Each row is one of 18 crystals with the hcp structure. The lattice parameter c and maximum zone-centre phonon frequency without LO shift come from calculations with MACE-MPA-0. The program was MACE 0.3.16.

<table>
<tr><th>crystal</th><th>c (Å)</th><th>max. phonon at Γ, no LO shift (cm⁻¹)</th></tr>
<tr><td>Re</td><td>4.459</td><td>110.53</td></tr>
<tr><td>Cu</td><td>4.211</td><td>236.29</td></tr>
<tr><td>Mg</td><td>5.176</td><td>222.26</td></tr>
<tr><td>Nb</td><td>5.306</td><td>195.15</td></tr>
<tr><td>Ni</td><td>4.060</td><td>283.77</td></tr>
<tr><td>Pd</td><td>4.607</td><td>193.05</td></tr>
<tr><td>Rh</td><td>4.415</td><td>222.33</td></tr>
<tr><td>Yb</td><td>6.327</td><td>63.60</td></tr>
<tr><td>Mn</td><td>4.072</td><td>135.31</td></tr>
<tr><td>Pt</td><td>4.741</td><td>154.69</td></tr>
<tr><td>Ti</td><td>4.684</td><td>115.37</td></tr>
<tr><td>W</td><td>5.044</td><td>142.41</td></tr>
<tr><td>Ir</td><td>4.487</td><td>177.99</td></tr>
<tr><td>In</td><td>5.576</td><td>96.19</td></tr>
<tr><td>Lu</td><td>5.521</td><td>70.98</td></tr>
<tr><td>Cd</td><td>5.784</td><td>84.66</td></tr>
<tr><td>Mo</td><td>4.929</td><td>217.77</td></tr>
<tr><td>Er</td><td>5.597</td><td>68.38</td></tr>
</table>

Of all the crystals here, Ni has the highest maximum zone-centre phonon frequency without LO shift: 283.77 cm⁻¹. At the other end sits Yb, with 63.60 cm⁻¹. Compare the maximum zone-centre phonon frequency without LO shift with the lattice parameter c. In most cases the crystal whose maximum zone-centre phonon frequency without LO shift is higher has the smaller lattice parameter c. Compare Mg and Re. Mg has the higher maximum zone-centre phonon frequency without LO shift, 222.26 cm⁻¹ against 110.53 cm⁻¹. But its lattice parameter c, 5.176 Å, is larger than the 4.459 Å of Re.